Calculated Poisson's ratio, mean nearest-neighbour distance and longitudinal speed of sound of crystals of space group Pm-3m

Using optB88-vdW in SIESTA, we obtained the Poisson's ratio, mean nearest-neighbour distance and longitudinal speed of sound of 10 crystals of space group Pm-3m. The table shows them.

\begin{tabular}{lrrr}
\hline
crystal & Poisson's ratio & mean nearest-neighbour distance (Å) & longitudinal speed of sound (km/s) \\
\hline
Te & 0.38 & 3.23 & 3.39 \\
Pb4Se3S & 0.26 & 3.10 & 3.40 \\
Sn4Se3S & 0.26 & 3.04 & 4.07 \\
Sr3SnO & 0.19 & 2.78 & 4.59 \\
Zn4Se3S & 0.27 & 2.67 & 4.75 \\
ZnCd3O4 & 0.33 & 2.33 & 5.53 \\
Ca3SnO & 0.17 & 2.61 & 5.73 \\
Mg4Se3S & 0.21 & 2.73 & 5.78 \\
Zn3CdO4 & 0.32 & 2.22 & 6.05 \\
Mg3ZnO4 & 0.21 & 2.14 & 8.33 \\
\hline
\end{tabular}

- A trend links the two properties. When the mean nearest-neighbour distance is larger, the longitudinal speed of sound is usually lower.
- Compare Mg4Se3S with ZnCd3O4. The mean nearest-neighbour distance of Mg4Se3S is larger, at 2.73 Å against 2.33 Å. But its longitudinal speed of sound is higher, at 5.78 km/s against 5.53 km/s.
- The mean nearest-neighbour distance is largest for Te, at 3.23 Å, and smallest for Mg3ZnO4, at 2.14 Å.